What follows is a table of 9 films with (111) faces with their mean nearest-neighbour distance and surface energy, each value calculated with EAM in LAMMPS 22 Jul 2025.

\begin{tabular}{lrrrr}
\hline
crystal & crystal structure & film & mean nearest-neighbour distance (Å) & surface energy (J/m²) \\
\hline
Al(111) & fcc & 11.7 Å & 2.8601 & 0.87 \\
Au(111) & fcc & 14.2 Å & 2.8025 & 1.20 \\
Pd(111) & fcc & 6.7 Å & 2.6951 & 1.22 \\
Cu(111) & fcc & 8.3 Å & 2.5286 & 1.24 \\
AlCu3(111) & Cu3Au type & 4.3 Å & 2.5232 & 1.40 \\
FePd3(111) & Cu3Au type & 6.7 Å & 2.6662 & 1.56 \\
CoPd3(111) & Cu3Au type & 4.5 Å & 2.5896 & 1.59 \\
Co(111) & fcc & 12.2 Å & 2.4816 & 2.33 \\
Nb(111) & bcc & 7.5 Å & 2.6539 & 2.47 \\
\hline
\end{tabular}

The mean nearest-neighbour distance and the surface energy broadly run against each other here, so that a larger mean nearest-neighbour distance usually comes with a lower surface energy. Nb(111) and AlCu3(111) go against the trend. With a mean nearest-neighbour distance of 2.6539 Å, Nb(111) lies above AlCu3(111) at 2.5232 Å, while its surface energy is higher, at 2.47 J/m² against 1.40 J/m². Of all the crystals in the table, Nb(111) has the highest surface energy, at 2.47 J/m², while Al(111) has the lowest, at 0.87 J/m². Although the mean nearest-neighbour distance of FePd3(111) (2.6662 Å) is close to that of Nb(111) (2.6539 Å), the two crystals are quite far apart in surface energy, with 1.56 J/m² against 2.47 J/m².